### Table of density of states near the Fermi level, change in volume per atom and distance to the site's neighbours for point defects in crystals that contain hafnium

For 10 point defects in crystals that contain hafnium, the density of states near the Fermi level, change in volume per atom and distance to the site's neighbours were calculated with r2SCAN+D3(BJ). The program used was VASP 6.6.1. The table below shows the results.

| crystal | crystal structure | defect | DOS within 0.4 eV of the Fermi level (states/eV per atom) | change in volume (%) | mean distance to neighbours (Å) |
|---|---|---|---|---|---|
| HfNbS4 | P-3m1 | 25% N | 0.56 | −14.64 | 2.0660 |
| HfTeS | P3m1 | P-doped, cell of 27 atoms | 0.12 | −0.50 | 2.5061 |
| HfTiTe2Se2 | Pm | As-doped, cell of 24 atoms | 0.23 | −1.58 | 2.5697 |
| ZrHfTe2S2 | Pm | 12.5% As | 0.18 | −0.26 | 2.6044 |
| HfTiSe4 | P-3m1 | 25% Cl | 0.43 | −4.57 | 2.6142 |
| Hf3Te3Se2S | P3m1 | 16.7% Cl | 0.28 | −2.79 | 2.6620 |
| Hf2TeSe3 | P-3m1 | 25% Nb | 0.30 | −3.93 | 2.6902 |
| ZrHf2Te3Se3 | P3m1 | 16.7% Cl | 0.24 | −2.71 | 2.6902 |
| HfSiTe | P4/nmm | 25% Zr | 0.21 | 0.12 | 2.8529 |
| HfTaTe4 | P-3m1 | Zr-doped, cell of 24 atoms | 0.42 | −0.09 | 2.8728 |

Of all crystals in the table, HfSiTe with 25% Zr has the largest change in volume per atom and HfNbS4 with 25% N the smallest. When the crystals are compared by density of states near the Fermi level, those with a higher density of states near the Fermi level mostly have a smaller change in volume per atom. Zr-doped HfTaTe4 and As-doped HfTiTe2Se2 do not follow this tendency. Zr-doped HfTaTe4 has the higher density of states near the Fermi level (0.42 states/eV per atom against 0.23 states/eV per atom), but its change in volume per atom is larger (−0.09 % against −1.58 %). The tendency also fails for HfSiTe with 25% Zr and P-doped HfTeS. HfSiTe with 25% Zr has the higher density of states near the Fermi level of the two (0.21 states/eV per atom and 0.12 states/eV per atom), yet the change in volume per atom of HfSiTe with 25% Zr, 0.12 %, is larger than the −0.50 % of P-doped HfTeS.